Calculated shear modulus and maximum zone-centre phonon frequency without LO shift for crystals of space group P6_3/mmc

We calculated the shear modulus and maximum zone-centre phonon frequency without LO shift of 6 crystals of space group P6_3/mmc with rVV10, using VASP. The table shows the results.

\begin{tabular}{lrr}
\hline
crystal & shear modulus (GPa) & max. phonon at Γ, no LO shift (cm⁻¹) \\
\hline
MoS2 & 36.1 & 446.16 \\
WS2 & 39.3 & 417.63 \\
MoSe2 & 30.8 & 329.81 \\
WSe2 & 33.4 & 288.86 \\
MoTe2 & 26.0 & 272.08 \\
WTe2 & 28.0 & 229.48 \\
\hline
\end{tabular}

The maximum zone-centre phonon frequency without LO shift and the shear modulus tend to rise together: a higher maximum zone-centre phonon frequency without LO shift usually goes with a higher shear modulus. MoS2 and WS2 break the pattern. The maximum zone-centre phonon frequency without LO shift is 446.16 cm⁻¹ for MoS2 and 417.63 cm⁻¹ for WS2, yet the shear modulus of MoS2, 36.1 GPa, is lower than the 39.3 GPa of WS2. WS2 has the highest shear modulus in the table, 39.3 GPa, and MoTe2 has the lowest, 26.0 GPa.